Computed mean nearest-neighbour distance and formation energy for a set of crystals that contain niobium

Calculations with PBEsol, carried out in VASP 6.6.1, gave the mean nearest-neighbour distance and formation energy of 21 crystals that contain niobium shown in the table. The mean atomic mass was not calculated but followed directly from the formula of each crystal.

```
crystal             mean atomic mass (u)  mean nearest-neighbour distance (Å)  formation energy (eV/atom)
NbPO4 (Cmmm)                        31.3                                1.763                       -2.16
NbBiO4 (P-1)                        61.0                                1.984                       -2.23
NbPbO3 (I4/m)                       69.6                                1.985                       -2.01
NbVN2 (Fdd2)                        43.0                                2.094                       -1.33
Nb3CrC2N2 (Cm)                      47.8                                2.119                       -0.65
TaNb2VN4 (R-3m)                     59.2                                2.138                       -1.15
RbNb4O5F (P4/mmm)                   50.6                                2.166                       -2.44
HfTaNb2N4 (P4/mmm)                  75.2                                2.187                       -1.37
Hf3Nb5N8 (Pmm2)                     69.5                                2.198                       -1.57
TaNbN2 (C2)                         75.5                                2.200                       -1.34
ZrNb4C2N3 (R3m)                     52.9                                2.202                       -1.11
Ta2Nb3C5 (R-3m)                     70.1                                2.218                       -0.66
ZrNb3C4 (Pm-3m)                     52.2                                2.249                       -0.71
Nb5Al2C3 (R-3m)                     55.5                                2.309                       -0.63
NbAsP (Cm)                          66.3                                2.513                       -0.68
NbCo3 (Cu3Au type)                  67.4                                2.534                       -0.21
NbCu3Te4 (P-43m)                    99.2                                2.586                       -0.25
TiNbW2Si4 (Pmm2)                    77.6                                2.589                       -0.31
ZrTa2NbSi3Ge (Pm)                   87.9                                2.598                       -0.39
NbPtSi2 (Pmmm)                      86.0                                2.651                       -0.56
Nb2Ge2BiSb (P4mm)                  110.3                                2.756                       -0.30
```

Among these crystals, the mean nearest-neighbour distance reached its maximum of 2.756 Å for Nb2Ge2BiSb and its minimum of 1.763 Å for NbPO4. On the whole, the formation energy and the mean nearest-neighbour distance rose together: crystals whose formation energy was higher mostly also had a larger mean nearest-neighbour distance. Compared with TaNbN2, Nb3CrC2N2 had a higher formation energy (-0.65 eV/atom against -1.34 eV/atom) but a smaller mean nearest-neighbour distance (2.119 Å against 2.200 Å), contrary to the trend.